Computed values for crystals that contain fluorine: mean nearest-neighbour distance, formation energy, band gap and effective electron mass

This table gives 6 crystals that contain fluorine and their mean nearest-neighbour distance, formation energy, band gap and effective electron mass. All values come from PBE calculations run in VASP.

```
crystal    structure  mean nearest-neighbour distance (Å)  formation energy (eV/atom)  band gap (eV)  electron mass (mₑ)
BaSrF4          R-3m                               2.5741                     -3.8877          6.485                 0.5
Na5LiF6        P-3m1                               2.2899                     -2.7412          6.246                 0.6
LiCr2InF8       I422                               2.0347                     -2.4036          0.408                 0.7
K2ClF         P4/mmm                               3.0087                     -2.2565          4.956                 0.5
CdSnF4          R-3m                               2.3994                     -2.1906          2.157                 0.6
LiTlF4          R-3m                               2.0716                     -2.1242          2.460                 0.6
```

The mean nearest-neighbour distance and the effective electron mass tend to move in opposite directions. A larger mean nearest-neighbour distance usually goes with a smaller effective electron mass. The mean nearest-neighbour distance ranges from 2.0347 Å for LiCr2InF8 to 3.0087 Å for K2ClF.

PBE usually gives band gaps that are smaller than those found by measurement.